The table below lists the ionisation energy, minimum direct gap and electron affinity of 6 films with (111) faces that contain silicon, all calculated with HSE06@PBE in GPAW. Before these calculations, the structures were relaxed with PBEsol.

```
crystal     crystal structure                               film  ionisation energy (eV)  minimum direct gap (eV)  electron affinity (eV)
Mg2Si(111)                  –            15 Å, Mg at the surface                    3.51                     1.76                    2.62
Si(111)               diamond                   15.7 Å, H-capped                    5.06                     2.39                    3.56
Si4H(111)                   –   13 Å, H-capped, H at the surface                    5.10                     2.46                    3.50
Si4Br(111)                  –  13 Å, H-capped, Br at the surface                    5.67                     2.32                    4.20
Si4Cl(111)                  –  13 Å, H-capped, Cl at the surface                    6.04                     2.33                    4.55
Si4F(111)                   –   13 Å, H-capped, F at the surface                    6.91                     2.23                    5.45
```

The electron affinity ranged from 2.62 eV for Mg2Si(111) to 5.45 eV for Si4F(111), so these two crystals had the smallest and the largest electron affinity in the set. Crystals with a larger electron affinity mostly had a higher ionisation energy as well. Si(111) did not follow this tendency. Its electron affinity was larger than that of Si4H(111) (3.56 eV against 3.50 eV), yet its ionisation energy was lower, at 5.06 eV against 5.10 eV.